Point defects in crystals that contain sodium: maximum shift of a host atom and density of states near the Fermi level

This entry collects maximum shift of a host atom and density of states near the Fermi level of 9 point defects in crystals that contain sodium. We calculated everything with PBEsol, using the unnamed plane-wave code.

| crystal | crystal structure | defect | max. shift of a host atom (Å) | DOS within 0.4 eV of the Fermi level (states/eV per atom) |
|---|---|---|---|---|
| Na2IrO3 | C2/m | O vacancy (site 2 of 2), cell of 35 atoms | 0.188 | 0.499 |
| NaMnP | P4/nmm | O interstitial, cell of 25 atoms | 0.071 | 0.581 |
| Ba2NaTa3O9 | P-3m1 | O vacancy (5-fold site), cell of 29 atoms | 0.037 | 0.259 |
| Th3Na | Cu3Au type | Th interstitial, cell of 33 atoms | 3.700 | 1.420 |
| NaPt3B | P6/mmm | B vacancy, cell of 29 atoms | 0.108 | 0.355 |
| NaFe4Sb12 | Im-3 | Sb vacancy, cell of 33 atoms | 0.321 | 0.754 |
| Na4AuPd3Pb4 | C222 | Pd-on-Na antisite, cell of 24 atoms | 0.725 | 0.393 |
| NaFeAs | P4/nmm | Na vacancy, cell of 23 atoms | 0.101 | 0.646 |
| NaLiGa8 | C2/m | Li interstitial, cell of 31 atoms | 1.264 | 0.222 |

We see no clear connection between density of states near the Fermi level and maximum shift of a host atom for these crystals.